## Values of elastic constant C11, electronic permittivity and Young's modulus for crystals of space group R-3m

Listed here are the elastic constant C11, electronic permittivity and Young's modulus of 15 crystals of space group R-3m. Each value was computed with PBE in VASP.

```
crystal	C11 (GPa)	electronic relative permittivity	Young's modulus (GPa)
Si5GeN8	630.2	5.56	544
CdSnF4	99.1	3.42	56
KSbS2	77.7	8.37	60
ScGaN2	396.3	9.08	236
AlAuO2	291.8	8.17	190
NaSbF4	99.2	2.92	57
CsNaCl2	22.2	2.51	20
LiScF4	136.8	2.49	63
LiAsO2	206.3	6.48	117
CsLi6BiO6	149.6	4.12	126
CsNaF2	39.9	2.24	30
CsKBr2	18.9	2.52	16
AlAgO2	280.6	5.80	162
RbLi6BiO6	143.3	3.91	119
AlCuO2	283.8	5.51	205
```

Most pairs of crystals follow one pattern. The one with the higher electronic permittivity also has the higher Young's modulus. One exception is KSbS2 against AlCuO2. KSbS2 has the higher electronic permittivity (8.37 against 5.51), but its Young's modulus is lower: 60 GPa against 205 GPa. CdSnF4 against LiScF4 is a further exception. For CdSnF4 the electronic permittivity is 3.42, for LiScF4 it is 2.49, so CdSnF4 has the higher electronic permittivity. The Young's modulus of CdSnF4 is 56 GPa, which is lower than 63 GPa. The electronic permittivity grows at every step along AlCuO2 5.51, AlAgO2 5.80, AlAuO2 8.17, where one element moves down its group. Of these crystals, ScGaN2 has the highest electronic permittivity, at 9.08. CsNaF2 has the lowest electronic permittivity, at 2.24. Crystals that contain sodium, 3 of them, have a mean electronic permittivity of 2.56. The remaining ones have a mean of 5.45.